## Work function, mean nearest-neighbour distance and density of states near the Fermi level across films that contain titanium

Using VASP at the r2SCAN level, we have calculated the work function, mean nearest-neighbour distance and density of states near the Fermi level of 7 films that contain titanium, and the table below sets them side by side.

```
crystal,crystal structure,film,work function (eV),mean nearest-neighbour distance (Å),DOS within 0.2 eV of the Fermi level (states/eV per atom)
TiPdSi2(010),P2_1/m,7.0 Å,4.560,2.4199,0.559
Ti3Pb(0001),P6_3/mmc,4.7 Å,4.153,2.7797,1.910
HfTiNbC3(110),I4mm,8.9 Å,3.830,2.1570,0.221
TiFe(110),CsCl type,12.4 Å,4.524,2.4918,0.577
TiCu2(001),Cmcm,6.5 Å,4.488,2.5564,0.803
TiPdGe(10-10),P-62m,13.2 Å,4.391,2.5472,0.434
ZrTiSi4(010),P-1,15.1 Å,3.801,2.4851,0.348
```

Of the crystals in the table, Ti3Pb(0001) has the largest mean nearest-neighbour distance, 2.7797 Å, and HfTiNbC3(110) the smallest, 2.1570 Å. The table suggests that the density of states near the Fermi level generally follows the mean nearest-neighbour distance: crystals whose mean nearest-neighbour distance is larger mostly have a density of states near the Fermi level that is higher too. TiPdGe(10-10) is one case that doesn't fit. Its mean nearest-neighbour distance of 2.5472 Å is larger than the 2.4199 Å of TiPdSi2(010). Its density of states near the Fermi level of 0.434 states/eV per atom is lower than the 0.559 states/eV per atom of TiPdSi2(010).